This table contains electron affinity and mean nearest-neighbour distance of 15 films with (100) faces, computed at the PBE level with GPAW 26.7.0.

\begin{tabular}{lrrrr}
\hline
crystal & crystal structure & film & electron affinity (eV) & mean nearest-neighbour distance (Å) \\
\hline
Cs2CdCl4(100) & I4/mmm & 8.1 Å & 2.807 & 2.8633 \\
NaZnSb(100) & P4/nmm & 6.7 Å & 3.481 & 2.8388 \\
CdPb2As2(100) & Cmc2\_1 & 4.5 Å & 3.152 & 2.7372 \\
MnCdTe2(100) & Pmn2\_1 & 9.2 Å & 4.141 & 2.7204 \\
Na3Ag2Cl5(100) & C2/m & 22.9 Å & 4.297 & 2.7092 \\
In2TeS(100) & Pmn2\_1 & 4.3 Å & 4.361 & 2.5921 \\
In2AsP(100) & Pmn2\_1 & 6.4 Å & 4.441 & 2.5869 \\
Al2GaAs3(100) & Imm2 & 6.1 Å & 4.901 & 2.4728 \\
BaSrF4(100) & Pmn2\_1 & 8.0 Å & 1.107 & 2.4621 \\
Al2GaP3(100) & I-4m2 & 3.9 Å & 3.743 & 2.3109 \\
Ga2BAs3(100) & Imm2 & 7.6 Å & 4.343 & 2.2114 \\
SnO2(100) & rutile & 9.7 Å & 6.514 & 2.0513 \\
YNbO4(100) & P2\_1 & 5.2 Å & 3.943 & 1.9798 \\
Nb2O5(100) & C2/m & 12.9 Å & 4.250 & 1.8497 \\
SiO2(100) & C222\_1 & 4.4 Å & 2.970 & 1.6477 \\
\hline
\end{tabular}

Across the table, the electron affinity shows no clear dependence on the mean nearest-neighbour distance. Of the listed crystals, SnO2(100) has the largest electron affinity, at 6.514 eV, and BaSrF4(100) the smallest, at 1.107 eV. For Al2GaAs3(100) and BaSrF4(100), the values of mean nearest-neighbour distance lie close together (2.4728 Å, 2.4621 Å), whereas those of electron affinity do not (4.901 eV, 1.107 eV).